The table lists 6 crystals of space group Amm2 that contain nickel. For each crystal it gives the mean nearest-neighbour distance, formation energy and density. All values were calculated with PBEsol in VASP.

\begin{tabular}{lrrr}
\hline
crystal & mean nearest-neighbour distance (Å) & formation energy (eV/atom) & density (g/cm³) \\
\hline
La2Ni4Si3Ge & 2.4835 & -0.8081 & 6.9 \\
LuYInNi2 & 2.5991 & -0.5639 & 8.6 \\
Ni2AsP & 2.3192 & -0.4043 & 7.1 \\
Zr2AlIn2CdNi4 & 2.5578 & -0.3065 & 8.1 \\
Ni5AuSn2 & 2.5693 & -0.1574 & 11.3 \\
Fe6CoNi & 2.4227 & 0.0181 & 8.5 \\
\hline
\end{tabular}

The mean nearest-neighbour distance mostly grows with the density. A few crystals may break this pattern. Compare Ni2AsP with La2Ni4Si3Ge. The density is higher for Ni2AsP, at 7.1 g/cm³ against 6.9 g/cm³. The mean nearest-neighbour distance of Ni2AsP, 2.3192 Å, is nevertheless smaller than that of La2Ni4Si3Ge, 2.4835 Å. The largest mean nearest-neighbour distance belongs to LuYInNi2, with 2.5991 Å. The smallest belongs to Ni2AsP, with 2.3192 Å.